### Results for films with (100) faces: work function and density of states near the Fermi level

Calculated work function and density of states near the Fermi level for 14 films with (100) faces are tabulated here. Method: rVV10, program: VASP 6.6.1. Structures were relaxed beforehand with PBEsol.

| crystal | crystal structure | film | work function (eV) | DOS within 0.2 eV of the Fermi level (states/eV per atom) |
|---|---|---|---|---|
| Ir2Ru5B14(100) | – | 10 Å, Ir at the surface | 5.4 | 0.3 |
| RuB2(100) | – | 10 Å, Ru at the surface | 5.2 | 0.3 |
| Ir2RuSi6(100) | I4/mmm | 7.9 Å | 5.0 | 0.4 |
| CuSe2(100) | Pnnm | 15.0 Å | 5.1 | 0.4 |
| Ni3SiGe2(100) | – | 8 Å, Si at the surface | 4.9 | 0.5 |
| MnAlGe(100) | P4/nmm | 9.6 Å | 4.6 | 0.6 |
| ThCo2Si2(100) | I4/mmm | 4.0 Å | 4.3 | 0.6 |
| TaSiAs(100) | P4/nmm | 7.0 Å | 4.7 | 0.6 |
| Cu3Se2(100) | P-42_1m | 12.5 Å | 5.6 | 0.7 |
| CoB(100) | Pnma | 5.1 Å | 4.6 | 0.8 |
| Ti2SeS(100) | Imm2 | 8.2 Å | 4.0 | 0.8 |
| CoSbS(100) | Pmn2_1 | 5.4 Å | 4.9 | 0.9 |
| Hf3Ge2(100) | P4/mbm | 7.1 Å | 4.1 | 1.1 |
| Sc3Pb(100) | I4/mmm | 6.5 Å | 3.6 | 1.8 |

As a rule, though not without exceptions, a crystal with a larger work function has a lower density of states near the Fermi level. CoSbS(100) and ThCo2Si2(100) run against this: CoSbS(100) has the larger work function (4.9 eV against 4.3 eV), yet its density of states near the Fermi level is higher, 0.9 states/eV per atom against 0.6 states/eV per atom. Cu3Se2(100) against Ir2RuSi6(100) breaks the tendency too. The work function of Cu3Se2(100) is larger (5.6 eV vs. 5.0 eV), but its density of states near the Fermi level, 0.7 states/eV per atom, is higher than the 0.4 states/eV per atom of Ir2RuSi6(100). The mean density of states near the Fermi level is 0.3 states/eV per atom among the 3 crystals that contain ruthenium and 0.8 states/eV per atom among the rest.